Computed bulk modulus, Young's modulus, Poisson's ratio and mean nearest-neighbour distance for a set of crystals that contain gallium

UPET 0.3.1 calculations at the PET-MAD-S 1.6+D3(BJ) level supplied the bulk modulus, Young's modulus, Poisson's ratio and mean nearest-neighbour distance of the 10 crystals that contain gallium collected here.

| crystal | structure | bulk modulus (GPa) | Young's modulus (GPa) | Poisson's ratio | mean nearest-neighbour distance (Å) |
|---|---|---|---|---|---|
| Al10GaBN12 | P1 | 209.6 | 329.2 | 0.238 | 1.816 |
| Al3GaP2N2 | Cmc2_1 | 131.7 | 185.7 | 0.265 | 2.030 |
| Ga4AsP3 | Pm | 77.9 | 119.5 | 0.244 | 2.358 |
| GaBAsN | P-6m2 | 73.8 | 102.5 | 0.269 | 1.886 |
| AlGa4As5 | I-4 | 68.2 | 102.3 | 0.250 | 2.442 |
| AlGa3In2As5P | P1 | 65.2 | 91.9 | 0.265 | 2.446 |
| GaBN2 | P-6m2 | 92.6 | 55.9 | 0.399 | 1.686 |
| Ga5InS6 | Cm | 37.5 | 53.3 | 0.263 | 2.343 |
| GaInSe2 | P-3m1 | 30.7 | 44.1 | 0.261 | 2.557 |
| GaTlTeSe | P-6m2 | 28.3 | 36.8 | 0.283 | 2.628 |

A higher bulk modulus generally goes with a smaller mean nearest-neighbour distance here, although individual crystals may not follow it. One pair that goes against it is AlGa4As5 and Ga5InS6. Although AlGa4As5 has the higher bulk modulus, 68.2 GPa compared with 37.5 GPa, its mean nearest-neighbour distance of 2.442 Å is larger than the 2.343 Å of Ga5InS6. Across the table, mean nearest-neighbour distances run from 1.686 Å for GaBN2 to 2.628 Å for GaTlTeSe.